Each row below is one of 8 crystals of space group Cmmm, with its density of states near the Fermi level and formation energy as calculated by Quantum ESPRESSO 7.5 using PBE.

```
crystal  DOS within 0.2 eV of the Fermi level (states/eV per atom)  formation energy (eV/atom)
VMnO4                                                         0.43                       −2.04
VCrS2O2                                                       0.43                       −1.30
TiNbSi2                                                       0.52                       −0.43
TiTaSi2                                                       0.54                       −0.38
TaRu3C4                                                       0.65                        0.50
TiVSi2                                                        0.65                       −0.41
LaAl2Co                                                       0.95                       −0.40
Zr2Ag                                                         1.53                        0.04
```

Looking at formation energy and density of states near the Fermi level side by side, most crystals with a higher formation energy also show a higher density of states near the Fermi level. An example that goes the other way: the formation energy of TiTaSi2 (−0.38 eV/atom) is higher than that of TiVSi2 (−0.41 eV/atom), and still TiTaSi2 has a lower density of states near the Fermi level, 0.54 states/eV per atom compared with 0.65 states/eV per atom.

Averaged over the 3 crystals that contain vanadium, the formation energy is −1.25 eV/atom. For the remaining crystals it is −0.13 eV/atom. At the upper end of the formation energy range is TaRu3C4, with 0.50 eV/atom. At the lower end is VMnO4, with −2.04 eV/atom.